### Distance to the site's neighbours, change in volume per atom and substitution energy for point defects in crystals that contain tungsten

We calculated the distance to the site's neighbours, change in volume per atom and substitution energy of 7 point defects in crystals that contain tungsten with PET-OMat-S+D3(BJ), using UPET 0.3.1. The values are collected below.

```json
[
  {"crystal": "WMoTeS3", "crystal structure": "P3m1", "defect": "Bi-doped, cell of 24 atoms", "mean distance to neighbours (Å)": 2.891, "change in volume (%)": 0.3, "substitution energy (eV)": 0.82},
  {"crystal": "WMo3Se8", "crystal structure": "Pmm2", "defect": "Bi-doped, cell of 24 atoms", "mean distance to neighbours (Å)": 2.799, "change in volume (%)": 4.6, "substitution energy (eV)": 4.85},
  {"crystal": "W2Mo2SeS7", "crystal structure": "Cm", "defect": "Sb-doped, cell of 24 atoms", "mean distance to neighbours (Å)": 2.762, "change in volume (%)": 1.9, "substitution energy (eV)": 2.21},
  {"crystal": "W3MoS8", "crystal structure": "Pmm2", "defect": "As-doped, cell of 24 atoms", "mean distance to neighbours (Å)": 2.564, "change in volume (%)": 0.3, "substitution energy (eV)": 1.74},
  {"crystal": "WSeS", "crystal structure": "C2/m", "defect": "As-doped, cell of 24 atoms", "mean distance to neighbours (Å)": 2.563, "change in volume (%)": 0.5, "substitution energy (eV)": 1.76},
  {"crystal": "WMoSe3S", "crystal structure": "P3m1", "defect": "Ga-doped, cell of 36 atoms", "mean distance to neighbours (Å)": 2.522, "change in volume (%)": 0.9, "substitution energy (eV)": 3.41},
  {"crystal": "W4Se3S5", "crystal structure": "P3m1", "defect": "N-doped, cell of 36 atoms", "mean distance to neighbours (Å)": 2.040, "change in volume (%)": -0.8, "substitution energy (eV)": 1.89}
]
```

The largest change in volume per atom in the table belongs to Bi-doped WMo3Se8 (4.6 %), the smallest to N-doped W4Se3S5 (-0.8 %). The substitution energy and the change in volume per atom tend to rise together: where the substitution energy is higher, the change in volume per atom is usually larger. Compare N-doped W4Se3S5 and Bi-doped WMoTeS3: the substitution energy of N-doped W4Se3S5 is higher (1.89 eV against 0.82 eV), while its change in volume per atom of -0.8 % is smaller than the 0.3 % of Bi-doped WMoTeS3. Only neutral defects are considered. Their energies assume atoms are exchanged with the pure elements.